Minimum direct gaps across crystals of two elements

Below you'll find minimum direct gaps for 8 crystals of two elements. These are calculated values. I used GPAW 26.7.0 with TASK. The structures were relaxed first, with r2SCAN. These calculations used them as they were. The mean atomic mass follows from the formula alone. The calculations don't give it.

```
crystal,minimum direct gap (eV),mean atomic mass (u)
CaCl2 (Pnnm),7.37,37
MgSe (NiAs type),4.95,52
LiC (Immm),4.37,9
MgTe (rock salt),4.31,76
MgTe (NiAs type),4.26,76
BaO2 (I4/mmm),3.86,56
BaO (rock salt),3.42,77
SiGe2 (P3m1),1.42,58
```

CaCl2 has the largest minimum direct gap, at 7.37 eV. SiGe2 has the smallest, at 1.42 eV. If you sort by mean atomic mass, the minimum direct gap mostly drops as you go. A higher mean atomic mass tends to mean a smaller minimum direct gap. MgTe (rock salt) and BaO2 go against this. MgTe (rock salt) has the higher mean atomic mass of the two (76 u against 56 u), but its minimum direct gap is larger: 4.31 eV against 3.86 eV.